Substitution energy and distance to the site's neighbours across point defects in crystals that contain germanium

The table lists substitution energy and distance to the site's neighbours for 10 point defects in crystals that contain germanium. All values were calculated with PBEsol in the unnamed plane-wave code.

```json
[
  {"crystal": "Ag2GeS3", "crystal structure": "Cmc2_1", "defect": "B-doped, cell of 36 atoms", "substitution energy (eV)": 0.425, "mean distance to neighbours (Å)": 1.947},
  {"crystal": "SiGe2C", "crystal structure": "P3m1", "defect": "Al-doped, cell of 32 atoms", "substitution energy (eV)": -1.127, "mean distance to neighbours (Å)": 2.135},
  {"crystal": "Si2Ge2SnC", "crystal structure": "P3m1", "defect": "As-doped, −2% biaxial strain in the (0001) plane, cell of 24 atoms", "substitution energy (eV)": 0.320, "mean distance to neighbours (Å)": 2.368},
  {"crystal": "Ge3Sn", "crystal structure": "Pmn2_1", "defect": "Al-doped, cell of 32 atoms", "substitution energy (eV)": 0.038, "mean distance to neighbours (Å)": 2.473},
  {"crystal": "Ni2Ge", "crystal structure": "P6_3/mmc", "defect": "As-doped, cell of 36 atoms", "substitution energy (eV)": 0.410, "mean distance to neighbours (Å)": 2.509},
  {"crystal": "Si3Ge3Sn2", "crystal structure": "P3m1", "defect": "As-doped, cell of 32 atoms", "substitution energy (eV)": -0.056, "mean distance to neighbours (Å)": 2.592},
  {"crystal": "Si3Ge4Sn", "crystal structure": "P-43m", "defect": "Sb-doped, cell of 32 atoms", "substitution energy (eV)": 0.565, "mean distance to neighbours (Å)": 2.617},
  {"crystal": "PtGeSe2S2", "crystal structure": "–", "defect": "Sb-doped, sheet, cell of 36 atoms", "substitution energy (eV)": 1.299, "mean distance to neighbours (Å)": 2.654},
  {"crystal": "MgGeP2", "crystal structure": "I-42d", "defect": "Bi-doped, cell of 40 atoms", "substitution energy (eV)": 2.833, "mean distance to neighbours (Å)": 2.753},
  {"crystal": "Pt2SiGe", "crystal structure": "Pmc2_1", "defect": "Sb-doped, cell of 32 atoms", "substitution energy (eV)": 1.091, "mean distance to neighbours (Å)": 2.755}
]
```

Sb-doped Pt2SiGe has the largest distance to the site's neighbours in the table, 2.755 Å. B-doped Ag2GeS3 has the smallest distance to the site's neighbours, 1.947 Å. Where the substitution energy is higher, the distance to the site's neighbours is mostly larger too. Exceptions exist. Take B-doped Ag2GeS3: its substitution energy, 0.425 eV, is higher than that of As-doped Si3Ge3Sn2, -0.056 eV. Yet its distance to the site's neighbours, 1.947 Å, is smaller than that of As-doped Si3Ge3Sn2, 2.592 Å. Defects are treated as neutral. Atoms are exchanged with the pure elements, and the energies refer to that.